# Crystals of three elements: degree of spin polarisation near the Fermi level, Fermi velocity and density of states near the Fermi level

The degree of spin polarisation near the Fermi level, Fermi velocity and density of states near the Fermi level listed here for 10 crystals of three elements are calculated values (r2SCAN, Quantum ESPRESSO 7.5). Before the property calculations, each structure was relaxed with PBEsol. The mean atomic mass is not a calculated result but follows from the formula.

| crystal | structure | degree of spin polarisation (%) | mean atomic mass (u) | mean Fermi velocity (×10⁵ m/s) | DOS within 0.2 eV of the Fermi level (states/eV per atom) |
|---|---|---|---|---|---|
| VFeC | P3m1 | 22 | 40 | 3.13 | 0.61 |
| Fe2NiPt | I4/mmm | 55 | 91 | 5.20 | 0.56 |
| FeNiPt2 | Pmmm | 63 | 126 | 3.54 | 0.83 |
| Al2CoAg | P4/mmm | 19 | 55 | 9.09 | 0.22 |
| FeNiB2 | Amm2 | 4 | 34 | 4.16 | 0.29 |
| Al2CoCu | P4/mmm | 6 | 44 | 7.91 | 0.26 |
| TaCrN2 | P4/mmm | 23 | 65 | 6.93 | 0.36 |
| MnRu2Si | Heusler | 88 | 71 | 3.80 | 0.52 |
| FeNi2Pt | Pmm2 | 62 | 92 | 3.07 | 0.83 |
| Mn2FeCo | Immm | 34 | 56 | 3.32 | 0.76 |

MnRu2Si has the highest degree of spin polarisation near the Fermi level in the table (88 %), and FeNiB2 has the lowest degree of spin polarisation near the Fermi level (4 %). A higher degree of spin polarisation near the Fermi level generally goes with a higher mean atomic mass here, though not in every case. An exception: MnRu2Si has a higher degree of spin polarisation near the Fermi level than FeNi2Pt (88 % against 62 %), yet its mean atomic mass is lower (71 u against 92 u). The 3 crystals that contain platinum have a mean degree of spin polarisation near the Fermi level of 60 %, the others one of 28 %.